In this example, GPAW and PBEsol were used to calculate the mean nearest-neighbour distance, surface energy, minimum direct gap and ionisation energy for 9 films with (10-10) faces, and the results are collected in the table below.

| crystal | crystal structure | film | mean nearest-neighbour distance (Å) | surface energy (J/m²) | minimum direct gap (eV) | ionisation energy (eV) |
|---|---|---|---|---|---|---|
| BaNaBi(10-10) | P-62m | 7.4 Å | 3.287 | 0.56 | 0.3 | 2.880 |
| CsRbCl2(10-10) | P-3m1 | 16.0 Å | 3.251 | 0.16 | 4.6 | 6.283 |
| CdSe(10-10) | wurtzite | 11.2 Å | 2.582 | 0.31 | 1.1 | 5.688 |
| CuI(10-10) | wurtzite | 7.3 Å | 2.514 | 0.16 | 1.6 | 4.650 |
| ZnTe(10-10) | P6_3mc | 5.0 Å | 2.489 | 0.56 | 0.2 | 4.242 |
| CdS(10-10) | wurtzite | 7.1 Å | 2.446 | 0.38 | 1.6 | 5.920 |
| CuCl(10-10) | wurtzite | 6.4 Å | 2.224 | 0.08 | 1.3 | 5.080 |
| LuF3(10-10) | P-3m1 | 10.1 Å | 2.192 | 0.39 | 6.3 | 8.603 |
| BP(10-10) | wurtzite | 8.3 Å | 1.899 | 1.67 | 1.6 | 5.125 |

As a general pattern, the minimum direct gap tends to be larger where the ionisation energy is higher. Some crystals may not follow it. Not every pair follows it. Compare CdSe(10-10) and CuI(10-10): the ionisation energy of CdSe(10-10) is 5.688 eV, that of CuI(10-10) is 4.650 eV, but for the minimum direct gap we find 1.1 eV for CdSe(10-10) and 1.6 eV for CuI(10-10), so the minimum direct gap of CdSe(10-10) is smaller.